The following table contains calculated values: the volume per atom and formation energy of 8 crystals of three elements, obtained with PBEsol in Quantum ESPRESSO 7.5.

| crystal | structure | volume per atom (Å³) | formation energy (eV/atom) |
|---|---|---|---|
| GaAgRe2 | P4/mmm | 14.710 | 0.6328 |
| Si14GeC | P-42m | 18.664 | 0.0761 |
| Al3AsSe3 | R3m | 21.832 | −0.0584 |
| Al3CoCu | I4mm | 12.876 | −0.2863 |
| CoNi2Si6 | I4/mmm | 12.715 | −0.5158 |
| Zr5C2N3 | R-3m | 12.180 | −1.5765 |
| TiTaO4 | R-3m | 9.774 | −2.7567 |
| Ca2MgO3 | P-3m1 | 12.128 | −2.9054 |

As the formation energy increases, the volume per atom mostly increases too. Compare GaAgRe2 with Al3AsSe3. The formation energy is higher for GaAgRe2 (0.6328 eV/atom, against −0.0584 eV/atom), while the volume per atom of GaAgRe2 is smaller (14.710 Å³, against 21.832 Å³). Of the crystals listed, GaAgRe2 has the highest formation energy, 0.6328 eV/atom, and Ca2MgO3 the lowest, −2.9054 eV/atom.